### Crystals that contain zinc, calculated shear modulus and elastic constant C11

For 9 crystals that contain zinc we calculated the shear modulus and elastic constant C11 with Stillinger-Weber in LAMMPS 22 Jul 2025. The values are set out in the following table.

```
crystal	shear modulus (GPa)	C11 (GPa)
Zn5Te2SeS2 (R3m)	35.5	170.9
Zn5Cd2SeS6 (R3m)	33.2	132.9
Zn6Cd2SeS7 (P3m1)	32.9	132.0
Zn3Te2S (P3m1)	32.0	147.7
Zn3Cd5Se7S (R3m)	31.2	111.7
Zn5HgSe3S3 (P3m1)	30.9	114.4
Zn2Cd3TeS4 (I-4m2)	27.9	125.1
Zn3Hg5Se7S (R3m)	22.6	98.1
ZnTe (zinc blende)	20.0	73.0
```

At the top of the range for elastic constant C11 is Zn5Te2SeS2, with 170.9 GPa. At the bottom is ZnTe, with 73.0 GPa. There is a general tendency for the shear modulus to be higher where the elastic constant C11 is higher. Zn2Cd3TeS4 and Zn3Cd5Se7S are an exception: the elastic constant C11 of Zn2Cd3TeS4 is higher (125.1 GPa against 111.7 GPa), but its shear modulus of 27.9 GPa is lower than that of Zn3Cd5Se7S (31.2 GPa).